I used CP2K with PBEsol to calculate the electron affinity, ionisation energy and minimum direct gap for 16 films that contain oxygen. The table gives the values I obtained. The crystal structures used here had already been relaxed with PBE.

| crystal | crystal structure | film | electron affinity (eV) | ionisation energy (eV) | minimum direct gap (eV) |
|---|---|---|---|---|---|
| La2LuYO6(11-20) | P3m1 | 7.6 Å | 1.3 | 4.164 | 2.86 |
| RbBiO2(001) | C2/c | 7.6 Å | 2.4 | 4.389 | 1.95 |
| ZrO2(100) | P4_2/nmc | 9.1 Å | 2.2 | 5.102 | 3.11 |
| Cu2O(111) | Pn-3m | 5.0 Å | 4.7 | 5.446 | 0.73 |
| InBiO3(100) | Pnma | 12.2 Å | 4.1 | 5.902 | 1.77 |
| PbSbClO2(100) | Cmcm | 8.5 Å | 4.6 | 5.950 | 1.33 |
| ScAlO3(001) | C2/m | 12.8 Å | 2.3 | 6.105 | 3.97 |
| Sr2TiSnO6(100) | I4/m | 8.5 Å | 4.0 | 6.280 | 2.32 |
| NaTaO3(100) | Cmcm | 3.6 Å | 3.5 | 6.524 | 3.06 |
| SiO2(110) | C222_1 | 13.1 Å | 5.0 | 6.528 | 1.49 |
| AgIO4(110) | I-42m | 14.7 Å | 6.4 | 6.765 | 0.66 |
| TaVO5(100) | Pmn2_1 | 3.8 Å | 4.9 | 7.106 | 2.20 |
| TiO2(001) | C2/m | 19.0 Å | 4.7 | 7.130 | 2.73 |
| PbAs2O6(11-20) | P-31m | 7.5 Å | 4.4 | 7.214 | 2.81 |
| HfTiO4(010) | Pc | 15.0 Å | 4.6 | 7.446 | 2.86 |
| HfGeO4(010) | Cmmm | 13.4 Å | 6.3 | 7.455 | 1.18 |

As far as I can see, the minimum direct gap tends to be smaller where the electron affinity is larger, with some exceptions. For HfTiO4(010) and RbBiO2(001), the relation is reversed. The electron affinity of HfTiO4(010) is larger (4.6 eV against 2.4 eV), but its minimum direct gap is larger (2.86 eV against 1.95 eV). TiO2(001) is another exception: its electron affinity is larger than that of InBiO3(100) (4.7 eV against 4.1 eV), but its minimum direct gap is larger (2.73 eV against 1.77 eV). The minimum direct gap ranges from 0.66 eV for AgIO4(110) to 3.97 eV for ScAlO3(001).